# Results for crystals that contain magnesium: formation energy and longitudinal speed of sound

The following table gives calculated values for 11 crystals that contain magnesium: the formation energy and longitudinal speed of sound, obtained with r2SCAN+rVV10 in the unnamed code.

```
crystal	formation energy (eV/atom)	longitudinal speed of sound (km/s)
MgZnCd2S2O2 (Amm2)	-1.3771	4.698
MgZnCd2O4 (Amm2)	-1.6904	5.089
MgSiAs2 (I-42d)	-0.4092	5.495
MgSiAsP (I2_12_12_1)	-0.4591	6.294
BaMg4Si3 (P4/mmm)	-0.3483	6.426
MgZnSn2O6 (R3)	-2.0854	6.507
MgSiP2 (I-42d)	-0.5182	7.516
MgGeO3 (R-3)	-2.4089	8.233
MgTiO3 (R3c)	-3.2766	8.792
MgBe3O4 (I-42m)	-2.8859	10.539
MgSiO3 (R3c)	-2.9215	10.701
```

No crystal in the table has a longitudinal speed of sound above that of MgSiO3, which is 10.701 km/s, and none has one below that of MgZnCd2S2O2, which is 4.698 km/s. As a tendency, a higher formation energy goes with a lower longitudinal speed of sound. A few crystals may depart from it. Not every pair follows the tendency. BaMg4Si3 has the higher formation energy (-0.3483 eV/atom, compared with -1.3771 eV/atom for MgZnCd2S2O2), yet its longitudinal speed of sound is higher (6.426 km/s, compared with 4.698 km/s). Averaged over the 3 crystals that contain zinc, the longitudinal speed of sound comes to 5.431 km/s, compared with 8.000 km/s for the rest.